**Table of change in volume per atom, distance to the site's neighbours and density of states near the Fermi level for point defects in crystals that contain copper**

The change in volume per atom, distance to the site's neighbours and density of states near the Fermi level of 14 point defects in crystals that contain copper are given in the table. All of them were obtained from calculations with PBE in Quantum ESPRESSO.

| crystal | crystal structure | defect | change in volume (%) | mean distance to neighbours (Å) | DOS within 0.4 eV of the Fermi level (states/eV per atom) |
|---|---|---|---|---|---|
| Cu2Pt | Immm | 20% Ni | −2.6 | 2.5969 | 0.55 |
| CuSe2 | Pnnm | 25% S | −4.1 | 2.4126 | 0.48 |
| MgZrCu2C2 | P4/mmm | 25% N | −1.3 | 1.9136 | 0.42 |
| Cu3SbSe4 | I-42m | Si-doped, cell of 32 atoms | −2.5 | 2.3611 | 0.41 |
| Cu3Sn2Bi | P-3m1 | 25% As | −2.4 | 2.7150 | 0.40 |
| TlCu2Te2 | I4/mmm | Li-doped, cell of 25 atoms | 0.9 | 2.8035 | 0.39 |
| Cu2NF | P-4m2 | 12.5% C | −0.3 | 1.8946 | 0.36 |
| CuAu5Sn6 | P-3m1 | 6.67% Pd | −1.0 | 2.8184 | 0.35 |
| Al3Cu2 | R-3m | 25% Au | 5.6 | 2.8296 | 0.31 |
| CuAu7 | Fm-3m | Zn-doped, cell of 32 atoms | 0.3 | 2.9202 | 0.30 |
| MgCu2Sn | P6_3/mmc | Pb-doped, cell of 24 atoms | 1.4 | 3.0465 | 0.29 |
| SrCu2Sb2 | P4/nmm | 25% Au | 4.1 | 2.8687 | 0.28 |
| Al5CuWMo | P4/mmm | Hf-doped, cell of 32 atoms | 1.7 | 2.7741 | 0.26 |
| Li2CuP | P6_3/mmc | Cd-doped, cell of 32 atoms | 1.7 | 2.7569 | 0.10 |

Cu2Pt with 20% Ni has the highest density of states near the Fermi level in the table, at 0.55 states/eV per atom. The lowest density of states near the Fermi level belongs to Cd-doped Li2CuP, at 0.10 states/eV per atom. On the whole, the density of states near the Fermi level goes down as the change in volume per atom goes up: where the change in volume per atom is larger, the density of states near the Fermi level is mostly lower. Compare Al3Cu2 with 25% Au with Hf-doped Al5CuWMo: the change in volume per atom is 5.6 % for Al3Cu2 with 25% Au and 1.7 % for Hf-doped Al5CuWMo, so Al3Cu2 with 25% Au has the larger change in volume per atom. Even so, its density of states near the Fermi level of 0.31 states/eV per atom is higher than the 0.26 states/eV per atom of Hf-doped Al5CuWMo.